## Calculated mean nearest-neighbour distance and band gap of crystals of space group Pmm2 that contain oxygen

This memo covers 8 crystals of space group Pmm2 that contain oxygen. Their mean nearest-neighbour distance and band gap were calculated with VASP using PBEsol, and the results are tabulated below. Mean atomic masses are taken from the formulae rather than from the calculations.

| crystal | mean nearest-neighbour distance (Å) | band gap (eV) | mean atomic mass (u) |
|---|---|---|---|
| K2CaTiO4 | 2.176 | 0.3 | 28.8 |
| ZrHf2SiO8 | 1.978 | 1.8 | 50.4 |
| Ba3Ti2SnO9 | 2.113 | 2.3 | 51.4 |
| SrZrTiPbO6 | 2.055 | 2.3 | 53.0 |
| LaSc2BiO6 | 2.070 | 3.0 | 53.4 |
| VCoPb2O6 | 1.898 | 0.0 | 62.0 |
| TiPbBi2O6 | 2.066 | 1.3 | 76.9 |
| NbPb2BiO6 | 2.078 | 1.4 | 81.2 |

Of the crystals listed, LaSc2BiO6 has the largest band gap (3.0 eV) and VCoPb2O6 the smallest (0.0 eV). The band gap and the mean nearest-neighbour distance do not appear to be related in any consistent way here. These results say nothing about whether every crystal listed can be synthesised. Some are known only from calculation.